## Computed volume per atom and density of states near the Fermi level of selected crystals that contain gallium

For 8 crystals that contain gallium, we calculated the volume per atom and density of states near the Fermi level with vdW-DF-C09, using SIESTA, and collect the results in the following table. No calculation is needed for the mean atomic mass, which follows from the formula.

```
crystal,mean atomic mass (u),volume per atom (Å³),DOS within 0.2 eV of the Fermi level (states/eV per atom)
GaIn2Te4 (P3m1),115.7,33.91,0.47
GaSbI (P-3m1),106.1,29.42,0.39
Ga2Ge2Te5 (P-3m1),102.5,26.81,0.35
GaSbBr (P-3m1),90.5,26.45,0.42
GaIn2Se4 (P3m1),87.9,27.88,0.44
Ga2Se3 (R-3m),75.3,21.70,0.19
GaIn2S4 (P3m1),61.1,24.13,0.44
AlGa3PN3 (P3m1),38.6,13.30,0.05
```

The largest volume per atom in the table belongs to GaIn2Te4, with 33.91 Å³, and the smallest volume per atom to AlGa3PN3, with 13.30 Å³. In most cases, a larger volume per atom goes together with a higher mean atomic mass. The trend does not hold for GaIn2Se4 and Ga2Ge2Te5. Although GaIn2Se4 has the larger volume per atom of the two (27.88 Å³ against 26.81 Å³), its mean atomic mass is lower than that of Ga2Ge2Te5 (87.9 u against 102.5 u). Consider GaIn2S4 24.13 Å³, GaIn2Se4 27.88 Å³, GaIn2Te4 33.91 Å³. Here one element is exchanged for the one below it in the same group, and each exchange raises the volume per atom.